### Crystals of space group P-4m2 that contain tellurium, calculated density and lattice parameter a

Values of density and lattice parameter a for 12 crystals of space group P-4m2 that contain tellurium follow. They were calculated with SevenNet-l3i5 in SevenNet.

```
crystal,density (g/cm³),a (Å)
Bi2TeCl2O,7.02,4.308
ZrSnTe4,6.14,4.992
AgInTe2,5.65,4.633
Cd2TeSe,5.42,4.538
In3AgP2Te2,5.23,4.360
ZnBeTe2,5.19,4.184
Zn4TeSeS2,4.74,4.029
LiIn3P2Te2,4.63,4.330
Be2TeSe,4.62,3.838
MgCdTe2,4.59,4.638
MgZnTe2,4.46,4.477
Li2FeTe2,4.20,4.418
```

The lattice parameter a ranges from 3.838 Å for Be2TeSe to 4.992 Å for ZrSnTe4. The density does not follow the lattice parameter a in any clear way here. For Bi2TeCl2O the lattice parameter a is 4.308 Å and the density 7.02 g/cm³, for LiIn3P2Te2 they are 4.330 Å and 4.63 g/cm³. Similar lattice parameter a, clearly different density.